# Calculated work function and mean nearest-neighbour distance for sheets that contain selenium

Here 14 sheets that contain selenium appear with their work function and mean nearest-neighbour distance, each computed with PBE using CP2K.

\begin{tabular}{lrr}
\hline
crystal & work function (eV) & mean nearest-neighbour distance (Å) \\
\hline
FeSe & 4.357 & 2.316 \\
V2PdSe2S4 & 5.616 & 2.400 \\
NbW3Se4S4 & 5.457 & 2.466 \\
ReMoSe3S & 4.298 & 2.481 \\
Ta3Se2S4 & 5.724 & 2.502 \\
Ti2Se3S & 5.504 & 2.506 \\
PtWSe4 & 4.912 & 2.553 \\
TiSe2 & 5.375 & 2.569 \\
HfGeSe3S & 6.015 & 2.576 \\
HfSnSeS3 & 6.525 & 2.585 \\
TaNbTe2SeS & 5.161 & 2.593 \\
ZrMoSe4 & 5.197 & 2.619 \\
Zr3HfSn4Se16 & 6.104 & 2.722 \\
Zr2Te3Se & 4.980 & 2.808 \\
\hline
\end{tabular}

Sorting by the work function leaves the mean nearest-neighbour distance without any clear pattern. Zr2Te3Se has the largest mean nearest-neighbour distance in the table, 2.808 Å, and FeSe the smallest, 2.316 Å.